**Calculated density, formation energy and volume per atom of crystals that contain silicon**

The table lists the density, formation energy and volume per atom of 17 crystals that contain silicon, calculated with LAK in VASP 6.6.1. The mean atomic mass is not a calculated result but follows from the chemical formula. Such calculations leave open whether all of these crystals can be made. Several are so far only on paper.

<table>
<tr><th>crystal</th><th>structure</th><th>mean atomic mass (u)</th><th>density (g/cm³)</th><th>formation energy (eV/atom)</th><th>volume per atom (Å³)</th></tr>
<tr><td>HfSiGe2O8</td><td>Immm</td><td>40.0</td><td>6.71</td><td>-2.546</td><td>9.9</td></tr>
<tr><td>ScNbSi2O8</td><td>I-4m2</td><td>26.8</td><td>4.22</td><td>-3.215</td><td>10.6</td></tr>
<tr><td>GeSiC2</td><td>R3m</td><td>31.2</td><td>4.54</td><td>0.061</td><td>11.4</td></tr>
<tr><td>V2SiS2N2</td><td>P-6m2</td><td>31.7</td><td>4.47</td><td>-0.901</td><td>11.8</td></tr>
<tr><td>Hf2WSiO8</td><td>I-4m2</td><td>58.1</td><td>8.10</td><td>-2.995</td><td>11.9</td></tr>
<tr><td>SiO2</td><td>P3_221</td><td>20.0</td><td>2.65</td><td>-3.070</td><td>12.5</td></tr>
<tr><td>CoPdSi4</td><td>P4/mmm</td><td>46.3</td><td>5.37</td><td>-0.093</td><td>14.3</td></tr>
<tr><td>TiTaSi2</td><td>Cmmm</td><td>71.2</td><td>7.66</td><td>-0.289</td><td>15.5</td></tr>
<tr><td>TiPtSi2</td><td>Pmn2_1</td><td>74.8</td><td>7.96</td><td>-0.547</td><td>15.6</td></tr>
<tr><td>ZrTi3Si4</td><td>Pm</td><td>43.4</td><td>4.57</td><td>-0.741</td><td>15.8</td></tr>
<tr><td>ZrTa3Si4</td><td>Pm</td><td>93.3</td><td>9.67</td><td>-0.494</td><td>16.0</td></tr>
<tr><td>Li2La2Si2Ge</td><td>Cmc2_1</td><td>60.1</td><td>4.57</td><td>-0.653</td><td>21.8</td></tr>
<tr><td>SnSiO4</td><td>P-3m1</td><td>35.1</td><td>2.67</td><td>-2.060</td><td>21.9</td></tr>
<tr><td>HfSiO4</td><td>P-3m1</td><td>45.1</td><td>3.38</td><td>-3.157</td><td>22.2</td></tr>
<tr><td>SiSn2C</td><td>P-4m2</td><td>69.4</td><td>5.20</td><td>0.698</td><td>22.2</td></tr>
<tr><td>Si4Ge7Sn3</td><td>R3m</td><td>69.8</td><td>4.53</td><td>0.115</td><td>25.6</td></tr>
<tr><td>Si4Ge3Sn3</td><td>Imm2</td><td>68.6</td><td>4.37</td><td>0.148</td><td>26.1</td></tr>
</table>

Values of density range from 2.65 g/cm³ for SiO2 to 9.67 g/cm³ for ZrTa3Si4. Crystals with a higher density tend to have a higher mean atomic mass as well. HfSiGe2O8 runs against this trend: its density is higher than that of Si4Ge7Sn3 (6.71 g/cm³ against 4.53 g/cm³), yet its mean atomic mass is lower (40.0 u against 69.8 u). The lower density of Si4Ge7Sn3 comes from the space its atoms occupy: 25.6 Å³ per atom, against 9.9 Å³ for HfSiGe2O8. This outweighs their greater mass. The same kind of exception is seen for GeSiC2 relative to HfSiO4. The density of GeSiC2 is higher at 4.54 g/cm³ versus 3.38 g/cm³, yet its mean atomic mass of 31.2 u is lower than the 45.1 u found for HfSiO4. Although the atoms of HfSiO4 are heavier, its density is below that of GeSiC2. Its volume per atom of 22.2 Å³, compared with 11.4 Å³ for GeSiC2, accounts for this. V2SiS2N2 and Si4Ge7Sn3 have nearly the same density, 4.47 g/cm³ and 4.53 g/cm³, but their mean atomic mass differs clearly, 31.7 u against 69.8 u.